## Calculated maximum zone-centre phonon frequency without LO shift and minimum optical phonon frequency for crystals of three elements

Calculated with MACE-MPA-0+D3(BJ) in MACE, the maximum zone-centre phonon frequency without LO shift and minimum optical phonon frequency of 8 crystals of three elements are collected in the table below. Of the quantities shown, the mean atomic mass is the one set by the formula alone.

| crystal | structure | mean atomic mass (u) | max. phonon at Γ, no LO shift (cm⁻¹) | min. optical phonon at Γ (cm⁻¹) |
|---|---|---|---|---|
| Sb4Te5Se | P2/m | 120.40 | 177 | 51.3 |
| GaTlS2 | P3m1 | 84.56 | 311 | 17.5 |
| InTlP2 | R3m | 95.29 | 321 | 41.7 |
| Ba2I2O | Cmmm | 108.89 | 325 | 23.5 |
| MgZnSe2 | P6_3mc | 61.91 | 328 | 33.3 |
| Li2MgO2 | P-3m1 | 14.04 | 586 | 288.8 |
| La2Si2O7 | P2_1/m | 40.54 | 1000 | 55.5 |
| Si3SnO8 | P3m1 | 27.58 | 1205 | -212.7 |

- At 1205 cm⁻¹, the maximum zone-centre phonon frequency without LO shift of Si3SnO8 is the highest in the set, and at 177 cm⁻¹, that of Sb4Te5Se is the lowest.
- In most pairs, the crystal with the higher mean atomic mass has the lower maximum zone-centre phonon frequency without LO shift.
- Compare Ba2I2O with GaTlS2: the mean atomic mass is 108.89 u against 84.56 u, while the maximum zone-centre phonon frequency without LO shift is 325 cm⁻¹ against 311 cm⁻¹, so Ba2I2O has the higher maximum zone-centre phonon frequency without LO shift despite the higher mean atomic mass.

In the phonon frequency table, a negative entry stands for an imaginary frequency, which means the structure is not stable as given.